Computed Debye temperature and density for crystals that contain oxygen

All values in the table were calculated with MACE-MPA-0+D3(BJ) in MACE and give the Debye temperature and density of 13 crystals that contain oxygen.

<table>
<tr><th>crystal</th><th>elastic Debye temperature (K)</th><th>density (g/cm³)</th></tr>
<tr><td>LiBrO3 (R3m)</td><td>225.7</td><td>2.7</td></tr>
<tr><td>YBiSbBrO4 (I4/mmm)</td><td>326.4</td><td>7.1</td></tr>
<tr><td>Ba2LaSbO6 (Fm-3m)</td><td>384.1</td><td>6.4</td></tr>
<tr><td>Lu2O3 (R-3c)</td><td>402.1</td><td>9.9</td></tr>
<tr><td>La2Si2O7 (P2_1/m)</td><td>412.6</td><td>4.6</td></tr>
<tr><td>AlInCu2O4 (Pnnm)</td><td>438.7</td><td>5.8</td></tr>
<tr><td>SrO (rock salt)</td><td>445.5</td><td>5.0</td></tr>
<tr><td>Mg3ZnSi2O8 (P-3m1)</td><td>549.1</td><td>3.6</td></tr>
<tr><td>ZrHfGe2O8 (I-4)</td><td>553.0</td><td>7.1</td></tr>
<tr><td>Zn3Be2O5 (Imm2)</td><td>558.0</td><td>5.0</td></tr>
<tr><td>AlInO3 (R32)</td><td>588.3</td><td>5.9</td></tr>
<tr><td>GeC2O6 (C2)</td><td>682.6</td><td>3.8</td></tr>
<tr><td>TaNbB2O8 (I-4m2)</td><td>741.0</td><td>6.5</td></tr>
</table>

The density and the Debye temperature show no clear relation in this table. The density ranges from 2.7 g/cm³ for LiBrO3 to 9.9 g/cm³ for Lu2O3. The density of Ba2LaSbO6 (6.4 g/cm³) is close to that of TaNbB2O8 (6.5 g/cm³), whereas their Debye temperature differs clearly, at 384.1 K and 741.0 K.